Here are 10 crystals that contain silicon with their longitudinal speeds of sound. The values come from SevenNet-0 calculations run in SevenNet 0.13.0. The mean atomic mass doesn't come out of the calculations at all. It is fixed by the formula.

```
crystal       structure  mean atomic mass (u)  longitudinal speed of sound (km/s)
TiSiO4             Cmmm                  23.3                               10.07
ZrSiC2           P6_3mc                  35.8                                7.73
TiNiSi            P-62m                  44.9                                6.86
Mn2SiGe            P2_1                  52.6                                5.28
NiRuSi2          Pmn2_1                  54.0                                5.86
Pd3PtSi8          Pm-3m                  61.6                                4.87
Ta2V2Si4AsP3       I4mm                  62.0                                5.55
TaVSi2Ge2            C2                  72.2                                5.43
HfTiW2Si4          Pmm2                  88.3                                5.25
Cu4SiGeTe6           Cm                  93.4                                3.27
```

TiSiO4 has the highest longitudinal speed of sound in the table (10.07 km/s), and Cu4SiGeTe6 has the lowest longitudinal speed of sound (3.27 km/s). Crystals with a higher mean atomic mass mostly have a lower longitudinal speed of sound, though not in every case.

A case that breaks the pattern is Ta2V2Si4AsP3. Its mean atomic mass is higher than that of Mn2SiGe (62.0 u vs. 52.6 u), and still its longitudinal speed of sound is higher, 5.55 km/s against 5.28 km/s for Mn2SiGe. A further case is TaVSi2Ge2 versus Pd3PtSi8: with 72.2 u against 61.6 u, TaVSi2Ge2 has a higher mean atomic mass, but with 5.43 km/s against 4.87 km/s, its longitudinal speed of sound is higher. The mean longitudinal speed of sound is 7.39 km/s among the 3 crystals that contain titanium and 5.43 km/s among the remaining ones.